# Calculated density and volume per atom of crystals that contain calcium

Here we collect the density and volume per atom of 12 crystals that contain calcium. The values come from calculations with PBE, run in the unnamed code. The formula alone gives the mean atomic mass. No calculation is needed for it.

```json
[
  {"crystal": "Ca2B3", "structure": "R-3m", "density (g/cm³)": 2.5, "mean atomic mass (u)": 22.5, "volume per atom (Å³)": 14.92},
  {"crystal": "CaB3", "structure": "Immm", "density (g/cm³)": 2.3, "mean atomic mass (u)": 18.1, "volume per atom (Å³)": 13.28},
  {"crystal": "Ca2AlO2", "structure": "P4/mmm", "density (g/cm³)": 2.6, "mean atomic mass (u)": 27.8, "volume per atom (Å³)": 17.96},
  {"crystal": "Ca3Ni", "structure": "Cu3Au type", "density (g/cm³)": 2.6, "mean atomic mass (u)": 44.7, "volume per atom (Å³)": 28.77},
  {"crystal": "Ca2Y", "structure": "R-3m", "density (g/cm³)": 2.5, "mean atomic mass (u)": 56.4, "volume per atom (Å³)": 38.01},
  {"crystal": "CaB3", "structure": "Pnn2", "density (g/cm³)": 2.3, "mean atomic mass (u)": 18.1, "volume per atom (Å³)": 13.28},
  {"crystal": "Na4SrCaSi2", "structure": "P-4m2", "density (g/cm³)": 2.2, "mean atomic mass (u)": 34.5, "volume per atom (Å³)": 26.22},
  {"crystal": "CaNb3", "structure": "Cu3Au type", "density (g/cm³)": 6.4, "mean atomic mass (u)": 79.7, "volume per atom (Å³)": 20.60},
  {"crystal": "CaLu2Pd3C3", "structure": "P6/mmm", "density (g/cm³)": 6.1, "mean atomic mass (u)": 82.8, "volume per atom (Å³)": 22.49},
  {"crystal": "Ca3H2", "structure": "P-3m1", "density (g/cm³)": 1.5, "mean atomic mass (u)": 24.5, "volume per atom (Å³)": 27.08},
  {"crystal": "Ca2Se", "structure": "antifluorite", "density (g/cm³)": 3.0, "mean atomic mass (u)": 53.0, "volume per atom (Å³)": 29.14},
  {"crystal": "CaGaF3", "structure": "P4/nmm", "density (g/cm³)": 3.4, "mean atomic mass (u)": 33.4, "volume per atom (Å³)": 16.23}
]
```

The mean atomic mass tends to follow the volume per atom. When the volume per atom is larger, the mean atomic mass is mostly higher. Ca3Ni and CaNb3 break the pattern. The volume per atom is 28.77 Å³ for Ca3Ni and 20.60 Å³ for CaNb3. The mean atomic mass is 44.7 u for Ca3Ni and 79.7 u for CaNb3, so that of Ca3Ni is lower. Ca2Se and CaLu2Pd3C3 also break the trend. Ca2Se has the larger volume per atom, 29.14 Å³ compared with 22.49 Å³. But its mean atomic mass, 53.0 u, is lower than the 82.8 u of CaLu2Pd3C3. Crystals that contain boron number 3. On average their volume per atom is 13.83 Å³, against 25.17 Å³ for the others.